The table below lists the density and Fermi velocity of 9 crystals of two elements, all calculated with r2SCAN in GPAW.

| crystal | structure | density (g/cm³) | mean Fermi velocity (×10⁵ m/s) |
|---|---|---|---|
| Ga2Pt | antifluorite | 10.627 | 11.45 |
| HfC2 | P6/mmm | 11.573 | 9.34 |
| GaPt | CsCl type | 14.791 | 8.80 |
| ScPd | CsCl type | 7.011 | 6.92 |
| YCu | CsCl type | 6.094 | 6.27 |
| BiTe | P6_3/mmc | 6.787 | 4.75 |
| TiAl2 | Immm | 3.498 | 3.49 |
| AlIr3 | Cu3Au type | 17.769 | 3.46 |
| CoSe | NiAs type | 7.928 | 2.92 |

Set against each other, the Fermi velocity and the density of these crystals show no clear connection. In this set, TiAl2 has the lowest density, at 3.498 g/cm³, and AlIr3 the highest density, at 17.769 g/cm³.